## Formation energy and volume per atom across crystals of four elements

For 12 crystals of four elements, the formation energy and volume per atom below were calculated with LDA in VASP. The mean atomic mass is not a calculated result but follows from the formula.

```
crystal	structure	mean atomic mass (u)	formation energy (eV/atom)	volume per atom (Å³)
Al2Ga3In3Sb8	Cm	98.9	-0.0971	30.20
Al3In3Sb5P	Cm	88.8	-0.1371	29.51
Sb2TeSeS	R3m	96.4	-0.1948	26.20
TiPdRuSi6	P3m1	47.1	-0.3513	15.25
Cd4Te2SeS	C2/m	102.0	-0.3569	23.34
WMoTe2S2	P-6m2	99.9	-0.5808	20.38
RbScCuN2	P-4m2	44.4	-0.6507	17.62
Zr2NiPtSi4	Pm	68.6	-0.6531	15.61
TiVCo2Si2	P2_1/m	45.5	-0.7992	11.89
AlInCu2O4	P-3m1	41.6	-1.8093	11.43
ZrTiPb2O6	P4/mmm	64.9	-2.7088	12.89
Sr2NbAlO6	P4/mmm	39.1	-3.4110	11.66
```

As a rule, a higher formation energy goes with a larger volume per atom in this table. Compare TiPdRuSi6 and WMoTe2S2: the formation energy is −0.3513 eV/atom against −0.5808 eV/atom, the volume per atom 15.25 Å³ against 20.38 Å³, so TiPdRuSi6 combines a higher formation energy with a volume per atom that is smaller. The 3 crystals that contain antimony have a mean volume per atom of 28.64 Å³, the others one of 15.56 Å³. Al2Ga3In3Sb8 has the largest volume per atom in the table (30.20 Å³), and AlInCu2O4 has the smallest (11.43 Å³).

The densities are probably slightly high, since LDA usually gives slightly smaller volumes than measured.